We calculate the minimum optical phonon frequency, effective hole mass and volume per atom of 10 crystals of space group C2 with PBE, using the unnamed code, and collect the values in the table below.

| crystal | min. optical phonon at Γ (cm⁻¹) | hole mass (mₑ) | volume per atom (Å³) |
|---|---|---|---|
| GeC2O6 | 149.1 | 2.06 | 9.272 |
| Sc4AlGaN6 | 138.9 | 0.47 | 10.739 |
| YSc4AlN6 | 101.6 | 0.39 | 11.626 |
| LuYTa2O8 | 99.5 | 1.82 | 12.358 |
| LuScTa2O8 | 98.5 | 2.09 | 11.730 |
| Al2AsP | 97.9 | 0.29 | 22.138 |
| LaYTa2O8 | 97.1 | 1.93 | 13.313 |
| LaB3O6 | 79.8 | 3.33 | 12.035 |
| YSc4GaN6 | 58.5 | 0.40 | 11.836 |
| ZnHg2S3 | 33.8 | 0.82 | 25.336 |

Crystals with a higher minimum optical phonon frequency tend to have a smaller volume per atom, though the relation is not strict. Compared with YSc4GaN6, Al2AsP has a higher minimum optical phonon frequency, 97.9 cm⁻¹ against 58.5 cm⁻¹, but a volume per atom that is larger, 22.138 Å³ against 11.836 Å³. The minimum optical phonon frequency ranges from 33.8 cm⁻¹ for ZnHg2S3 to 149.1 cm⁻¹ for GeC2O6. Although LuYTa2O8 and Al2AsP share almost the same minimum optical phonon frequency (99.5 cm⁻¹ and 97.9 cm⁻¹), their volume per atom is clearly different, 12.358 Å³ and 22.138 Å³.